## Density of states near the Fermi level and Fermi velocity of crystals of space group P-3m1

For 6 crystals of space group P-3m1, density of states near the Fermi level and Fermi velocity were calculated with LDA using GPAW 26.7.0. The results are listed below. Geometries come from an earlier relaxation with PBE.

```
crystal  DOS within 0.2 eV of the Fermi level (states/eV per atom)  mean Fermi velocity (×10⁵ m/s)
LiAgSn2                                                       0.39                           9.223
NiCuSb2                                                       0.40                           7.024
Nb2Mn                                                         0.78                           4.727
PdPt                                                          2.10                           2.738
TiAl                                                          0.78                           3.626
ZnNiSb2                                                       0.41                           5.856
```

The table shows a tendency for Fermi velocity to be lower where density of states near the Fermi level is higher.